My calculations with PBEsol in VASP gave the gap between filled and empty levels, outward shift of the neighbours and maximum shift of a host atom of the 8 point defects in crystals that contain magnesium shown in the table.

```json
[
  {"crystal": "Mg2ZnO3", "crystal structure": "Cc", "defect": "O vacancy (site 2 of 3), cell of 35 atoms", "gap between filled and empty levels (eV)": 1.863, "mean outward shift of neighbours (Å)": -0.06, "max. shift of a host atom (Å)": 0.278},
  {"crystal": "MgZn2O3", "crystal structure": "P3m1", "defect": "Zn-on-Mg antisite (site 1 of 2), cell of 36 atoms", "gap between filled and empty levels (eV)": 1.093, "mean outward shift of neighbours (Å)": 0.01, "max. shift of a host atom (Å)": 0.019},
  {"crystal": "Mg3Te2Se", "crystal structure": "I-4m2", "defect": "Mg vacancy (next to 2 Se and 2 Te), cell of 29 atoms", "gap between filled and empty levels (eV)": 0.809, "mean outward shift of neighbours (Å)": -0.35, "max. shift of a host atom (Å)": 0.813},
  {"crystal": "MgCdCl4", "crystal structure": "–", "defect": "Cl vacancy (next to 1 Cd and 2 Mg), sheet, cell of 23 atoms", "gap between filled and empty levels (eV)": 0.512, "mean outward shift of neighbours (Å)": 0.00, "max. shift of a host atom (Å)": 0.507},
  {"crystal": "MgZnCd3Te5", "crystal structure": "Cm", "defect": "Cd vacancy (site 2 of 3), cell of 29 atoms", "gap between filled and empty levels (eV)": 0.000, "mean outward shift of neighbours (Å)": -0.30, "max. shift of a host atom (Å)": 0.337},
  {"crystal": "Li2MgSi", "crystal structure": "P-43m", "defect": "Si-on-Mg antisite (next to 8 Li, 2 Mg and 4 Si), cell of 32 atoms", "gap between filled and empty levels (eV)": 0.000, "mean outward shift of neighbours (Å)": -0.06, "max. shift of a host atom (Å)": 0.124},
  {"crystal": "Mg2SiGeO6", "crystal structure": "R3", "defect": "Mg-on-Ge antisite, cell of 40 atoms", "gap between filled and empty levels (eV)": 0.000, "mean outward shift of neighbours (Å)": 0.12, "max. shift of a host atom (Å)": 0.165},
  {"crystal": "Mg3Sb2", "crystal structure": "P-3m1", "defect": "Sb vacancy, cell of 44 atoms", "gap between filled and empty levels (eV)": 0.000, "mean outward shift of neighbours (Å)": -0.07, "max. shift of a host atom (Å)": 0.517}
]
```

When I compared the outward shift of the neighbours with the maximum shift of a host atom, a larger outward shift of the neighbours was most of the time linked to a smaller maximum shift of a host atom. An example that breaks the pattern is the Cl vacancy in MgCdCl4 compared with the O vacancy in Mg2ZnO3. Its outward shift of the neighbours (0.00 Å) is larger than that of the O vacancy in Mg2ZnO3 (-0.06 Å), and still its maximum shift of a host atom (0.507 Å) is larger than the 0.278 Å of the O vacancy in Mg2ZnO3.

If I only take the 3 crystals that contain oxygen, the mean maximum shift of a host atom is 0.154 Å. The other crystals give a mean of 0.460 Å. I found the largest maximum shift of a host atom for the Mg vacancy in Mg3Te2Se, at 0.813 Å, while the smallest belongs to the Zn-on-Mg antisite in MgZn2O3, at 0.019 Å.